Calculated defect formation energy and density of states near the Fermi level for point defects in crystals that contain hafnium

The table lists defect formation energy and density of states near the Fermi level for 14 point defects in crystals that contain hafnium. All values were calculated with PBEsol in VASP.

| crystal | crystal structure | defect | defect formation energy (eV) | DOS within 0.4 eV of the Fermi level (states/eV per atom) |
|---|---|---|---|---|
| ZrHfC2 | R-3m | O interstitial, cell of 29 atoms | 0.702 | 0.165 |
| HfTa4C5 | C2/m | Ta vacancy (site 2 of 2), cell of 29 atoms | 5.037 | 0.251 |
| HfTi2CN2 | P-3m1 | N interstitial, cell of 25 atoms | 2.514 | 0.262 |
| HfNbC2 | P4/mmm | Nb vacancy, cell of 31 atoms | 6.489 | 0.263 |
| HfGe2 | Cmcm | Ge-on-Hf antisite, cell of 30 atoms | 4.249 | 0.274 |
| SrHfNi2Sb2 | R3m | Sb-on-Hf antisite, cell of 24 atoms | 2.369 | 0.288 |
| HfTiCN | R3m | C vacancy, cell of 27 atoms | 1.313 | 0.300 |
| Zr2HfN3 | I4/mmm | N vacancy (next to 1 Hf and 5 Zr), cell of 29 atoms | 3.507 | 0.331 |
| HfTiN2 | Pmmn | Hf-on-Ti antisite, cell of 32 atoms | -0.015 | 0.336 |
| HfTi3N4 | P4/mmm | Ti vacancy (site 1 of 2), cell of 31 atoms | 3.284 | 0.366 |
| Hf2TiN3 | I4/mmm | N vacancy (next to 5 Hf and 1 Ti), cell of 29 atoms | 3.680 | 0.372 |
| ZrHfNb2O8 | Pm | O vacancy (next to 3 Nb and 1 Zr), cell of 23 atoms | 5.201 | 0.400 |
| Hf2Mo2C3 | R3m | C vacancy (site 1 of 3), cell of 27 atoms | 2.010 | 0.457 |
| CaHfZnIr | F-43m | Ir-on-Zn antisite, cell of 32 atoms | -1.080 | 0.541 |

The highest defect formation energy is that of the Nb vacancy in HfNbC2, at 6.489 eV. The lowest defect formation energy is that of the Ir-on-Zn antisite in CaHfZnIr, at -1.080 eV. The defect formation energy does not follow the density of states near the Fermi level in any clear way in these data. For the N interstitial in HfTi2CN2 and the Nb vacancy in HfNbC2, the density of states near the Fermi level is close (0.262 states/eV per atom, 0.263 states/eV per atom). The defect formation energy is 2.514 eV for the N interstitial in HfTi2CN2 and 6.489 eV for the Nb vacancy in HfNbC2. Neutral defects only. Atoms added or removed come from or go to the pure elements.